Volume per atom and Debye temperature of crystals that contain gallium

This table covers 11 crystals that contain gallium. For each one it gives the volume per atom and Debye temperature. We calculated these with PET-OMat-S, using UPET 0.3.1. These results say nothing about whether the crystals can be made. Some of them exist only on paper.

```
crystal                volume per atom (Å³)  elastic Debye temperature (K)
ScGa2N3 (P3m1)                       12.747                         532.02
Sc3GaN4 (P-43m)                      13.934                         501.75
Ga5As2P3 (R3m)                       21.999                         370.37
Ga2InAsP2 (P3m1)                     23.675                         329.28
LiGaGe (half-Heusler)                18.082                         326.63
AlGa2InS6 (R3)                       19.466                         311.95
Ga2In3As3P2 (Imm2)                   25.913                         283.82
AlGa2In3As6 (P31m)                   26.650                         269.52
Ga3In2SbAs4 (Cm)                     27.264                         260.63
GaIn3As4 (Amm2)                      28.192                         245.00
AlGaInSb3 (Imm2)                     32.178                         224.54
```

Crystals with a higher Debye temperature mostly have a smaller volume per atom. This is a trend, not a strict rule. An exception is Ga5As2P3. Its Debye temperature is higher than that of LiGaGe, at 370.37 K against 326.63 K. Its volume per atom is larger, though, at 21.999 Å³ against 18.082 Å³. Of the crystals in the table, 7 contain indium. On average, their volume per atom is 26.191 Å³. For the remaining ones it is 16.691 Å³.